**Crystals that contain nitrogen and their calculated minimum direct gap and effective electron mass**

The table below lists the minimum direct gap and effective electron mass of 10 crystals that contain nitrogen, all of which were calculated with rSCAN in GPAW. We took the crystal structures as relaxed earlier with PBEsol.

```
crystal           minimum direct gap (eV)  electron mass (mₑ)
Sc2AlN3 (P3m1)                        3.3                1.62
AlBPN (P3m1)                          1.7                0.42
Si5CN8 (F-43m)                        2.3                0.41
Al4GaInN6 (Cm)                        2.9                0.27
GaAlN2 (R3m)                          3.4                0.24
YGa4BN6 (P3m1)                        2.2                0.23
ScGaN2 (R3m)                          2.8                0.23
Al2GaP2N (I-4m2)                      0.8                0.16
InAlN2 (R3m)                          1.2                0.16
Ga3In2N5 (C2)                         1.1                0.11
```

The table suggests that a larger minimum direct gap goes, more often than not, with a larger effective electron mass. Against this trend, GaAlN2 combines a larger minimum direct gap than AlBPN (3.4 eV versus 1.7 eV) with an effective electron mass that is smaller (0.24 mₑ versus 0.42 mₑ).

The largest effective electron mass in the table belongs to Sc2AlN3 (1.62 mₑ), and the smallest to Ga3In2N5 (0.11 mₑ). The mean effective electron mass of the 6 crystals that contain gallium is 0.21 mₑ. The crystals that remain have a mean effective electron mass of 0.65 mₑ.